The table below lists the elastic constant C12, volume per atom and elastic constant C13 of 18 crystals of space group P3m1 that contain sulfur. All values were calculated with PET-MAD-S 1.6 in UPET. One point to remember is that some of these crystals exist only on paper. Calculations of this kind do not show whether they can all be made.

| crystal | C12 (GPa) | volume per atom (Å³) | C13 (GPa) |
|---|---|---|---|
| HgPb2SeS2 | 74.0 | 25.70 | 43.8 |
| CdHgTeS | 39.5 | 30.29 | 32.7 |
| Zn2CdHgS4 | 49.5 | 22.54 | 46.2 |
| Cu6TeSeS4 | 72.5 | 18.77 | 68.8 |
| Hg4TeSe2S | 37.8 | 30.24 | 31.5 |
| MgPb2SeS2 | 37.8 | 24.57 | 43.9 |
| Zn5HgTe3S3 | 40.2 | 25.05 | 33.3 |
| MgZn5Se3S3 | 48.3 | 21.68 | 38.3 |
| Zn5HgTe5S | 34.5 | 28.08 | 28.5 |
| MgHg5Se3S3 | 44.2 | 27.34 | 36.2 |
| Mg2Hg4Se3S3 | 43.4 | 26.81 | 34.9 |
| Cd6SeS5 | 51.9 | 25.90 | 43.9 |
| SnPbSeS | 22.5 | 28.51 | 14.4 |
| Pb3TeSeS | 26.6 | 30.39 | 37.4 |
| Hg6SeS5 | 47.0 | 26.73 | 38.9 |
| Zn4Te2SeS | 39.4 | 24.77 | 31.4 |
| Zn2Hg4Te3S3 | 33.9 | 28.21 | 35.7 |
| Cd4TeSe2S | 37.8 | 29.39 | 33.4 |

Of all the crystals in the table, HgPb2SeS2 has the highest elastic constant C12, at 74.0 GPa, and SnPbSeS has the lowest elastic constant C12, at 22.5 GPa. The elastic constant C13 and the elastic constant C12 tend to go together here. In most cases, a crystal whose elastic constant C13 is higher also has an elastic constant C12 that is higher, although there can be exceptions. One exception is given by Pb3TeSeS and CdHgTeS, with values of elastic constant C13 of 37.4 GPa and 32.7 GPa and values of elastic constant C12 of 26.6 GPa and 39.5 GPa. Here the crystal with the higher elastic constant C13, Pb3TeSeS, has the lower elastic constant C12. We find another exception in MgPb2SeS2 and MgHg5Se3S3. Although the elastic constant C13 is higher for MgPb2SeS2 (43.9 GPa) than for MgHg5Se3S3 (36.2 GPa), the elastic constant C12 of MgPb2SeS2, 37.8 GPa, is lower than that of MgHg5Se3S3, which is 44.2 GPa. For HgPb2SeS2 the elastic constant C13 is 43.8 GPa, and for MgPb2SeS2 it is 43.9 GPa, which is very close. The elastic constant C12 of the two is not close at all: 74.0 GPa compared with 37.8 GPa.